### Change in volume per atom and distance to the site's neighbours across arsenic-doped crystals

This table gathers the change in volume per atom and distance to the site's neighbours of 6 arsenic-doped crystals, all computed at the r2SCAN+D3(BJ) level with the unnamed code.

| crystal | crystal structure | defect | change in volume (%) | mean distance to neighbours (Å) |
|---|---|---|---|---|
| NbN | NiAs type | As-doped, cell of 36 atoms | 3.66 | 2.3879 |
| Bi2Te2S | R-3m | As-doped, cell of 35 atoms | -1.92 | 2.7912 |
| SnO2 | Pbcn | As-doped, cell of 24 atoms | 8.61 | 2.2847 |
| MgSiO3 | Pnma | As-doped, cell of 40 atoms | 6.35 | 2.2843 |
| AlSe | P6_3mc | As-doped, cell of 48 atoms | -0.36 | 2.3907 |
| Sb2S3 | Pnma | As-doped, cell of 40 atoms | 0.24 | 2.6851 |

- The largest change in volume per atom in the table belongs to As-doped SnO2 (8.61 %), the smallest to As-doped Bi2Te2S (-1.92 %).
- A larger change in volume per atom usually goes along with a smaller distance to the site's neighbours, although the pattern is not strict.
- The tendency does not hold everywhere. For As-doped SnO2, the change in volume per atom is 8.61 %, above the 6.35 % of As-doped MgSiO3, but the distance to the site's neighbours of As-doped SnO2, 2.2847 Å, is larger than that of As-doped MgSiO3, 2.2843 Å.